The following table summarises elastic constant C12, elastic constant C33 and Debye temperature for 18 crystals that contain silicon. The values were computed in GPAW at the PBEsol level.

| crystal | structure | C12 (GPa) | C33 (GPa) | elastic Debye temperature (K) |
|---|---|---|---|---|
| HfSiSe | P4/nmm | 79 | 169.15 | 394 |
| Si6SnPb | R3m | 47 | 128.23 | 348 |
| CaLi4MgSi2 | R3m | 15 | 21.03 | 412 |
| SiCO4 | I4_1md | 61 | 186.39 | 737 |
| Si3Sn | P-4m2 | 30 | 122.94 | 416 |
| SiO2 | P4_12_12 | 3 | 43.17 | 532 |
| SiGe2Sn | P-4m2 | 27 | 104.04 | 327 |
| SiO2 | rutile | 202 | 709.59 | 1157 |
| SiSe2 | P3_221 | 25 | 96.29 | 186 |
| SrMgSi | P4/nmm | 16 | 71.72 | 367 |
| HfSiTe | P4/nmm | 53 | 36.97 | 272 |
| HfSiS | P4/nmm | 91 | 262.52 | 460 |
| SiGe3Sn2 | P3m1 | 37 | 122.67 | 298 |
| Si2Ge3Sn | I-4m2 | 24 | 117.02 | 363 |
| Si2Sn | I-4m2 | 28 | 113.45 | 377 |
| HfSiC2 | P6_3mc | 101 | 267.22 | 391 |
| ZnSiN2 | P3m1 | 128 | 399.91 | 671 |
| SiGe | wurtzite | 47 | 189.80 | 449 |

For SiO2 (rutile), an elastic constant C12 of 202 GPa is obtained, the highest in the table. The lowest, 3 GPa, is obtained for SiO2 (P4_12_12). A general tendency is seen: as the elastic constant C12 becomes higher, the elastic constant C33 mostly becomes higher too. The tendency does not hold for HfSiTe compared with Si2Ge3Sn. With elastic constant C12 values of 53 GPa and 24 GPa, their elastic constants C33 are 36.97 GPa and 117.02 GPa, so the elastic constant C33 of HfSiTe is lower. A steady decrease of the elastic constant C12 is seen when one element is replaced by the next in its group: HfSiS 91 GPa, HfSiSe 79 GPa, HfSiTe 53 GPa.